## Crystals that contain zinc and their minimum direct gaps

We calculated the minimum direct gaps of 14 crystals that contain zinc with revPBE+D3(BJ), using GPAW, and the results are collected in the table. The geometry of each crystal comes from an earlier relaxation with PBEsol. The mean atomic mass is not a calculated result. It follows directly from the formula.

| crystal | structure | mean atomic mass (u) | minimum direct gap (eV) |
|---|---|---|---|
| ZnSiO3 | Ibam | 28.29 | 3.75 |
| ZnSiO3 | R-3 | 28.29 | 4.10 |
| ZnSiO3 | Pnma | 28.29 | 3.74 |
| ZnSiO3 | Cm | 28.29 | 1.00 |
| MgZnO2 | Pmmn | 30.42 | 2.92 |
| MgZnO2 | P3m1 | 30.42 | 1.88 |
| Mg2Zn3O5 | Imm2 | 32.47 | 1.52 |
| ZnP4 | P4_12_12 | 37.86 | 0.88 |
| Zn4SiSnO8 | C2/m | 38.31 | 1.53 |
| MgZn2CdO4 | P3m1 | 41.43 | 0.40 |
| MgZn2CdS4 | P3m1 | 49.46 | 1.87 |
| MgZn2CdSe4 | P3m1 | 72.92 | 1.20 |
| ZnHgSnTe3 | Imm2 | 127.91 | 0.73 |
| ZnHgPbTe3 | Imm2 | 142.66 | 0.98 |

The largest minimum direct gap in the table belongs to ZnSiO3 (R-3), at 4.10 eV, and the smallest to MgZn2CdO4, at 0.40 eV. As a rule, though not a strict one, the crystals with a higher mean atomic mass are those with a smaller minimum direct gap. MgZn2CdS4 does not fit this tendency: its mean atomic mass is higher than that of ZnSiO3 (Cm) (49.46 u against 28.29 u), yet its minimum direct gap is larger (1.87 eV against 1.00 eV). The mean minimum direct gap is 2.82 eV for the 5 crystals that contain silicon and 1.38 eV for all the others.